Ran 14 films that contain gallium in CP2K with LDA. The table lists the resulting band gap and surface energy.

| crystal | crystal structure | film | band gap (eV) | surface energy (J/m²) |
|---|---|---|---|---|
| GaAlN2(11-20) | P3m1 | 4.8 Å | 1.63 | 2.40 |
| GaN(110) | zinc blende | 6.4 Å | 1.64 | 2.12 |
| Ga2O3(001) | C2/m | 11.4 Å | 1.12 | 1.47 |
| LaGa3Cu(100) | I4mm | 4.2 Å | 0.00 | 1.30 |
| GaAlP2(100) | P-4m2 | 17.3 Å | 0.94 | 1.06 |
| Al6Ga(100) | C2/m | 14.1 Å | 0.00 | 1.04 |
| GaP(110) | zinc blende | 11.7 Å | 1.00 | 1.01 |
| Al2GaAs3(001) | Immm | 16.8 Å | 0.00 | 0.95 |
| AlGa2As3(010) | Imm2 | 6.0 Å | 0.16 | 0.84 |
| AlGa2In2As5(010) | Cm | 8.2 Å | 1.00 | 0.72 |
| AlGaSbAs(11-20) | P3m1 | 4.1 Å | 1.61 | 0.59 |
| AlGaSbP(11-20) | R3m | 4.1 Å | 1.66 | 0.57 |
| Ga2SbP(11-20) | P3m1 | 8.1 Å | 1.02 | 0.54 |
| GaInSb2(11-20) | P3m1 | 6.7 Å | 0.45 | 0.50 |

Sorting by surface energy says little about band gap here. GaAlP2(100) and Al6Ga(100) barely differ in surface energy (1.06 J/m², 1.04 J/m²). In band gap they are well apart (0.94 eV, 0.00 eV).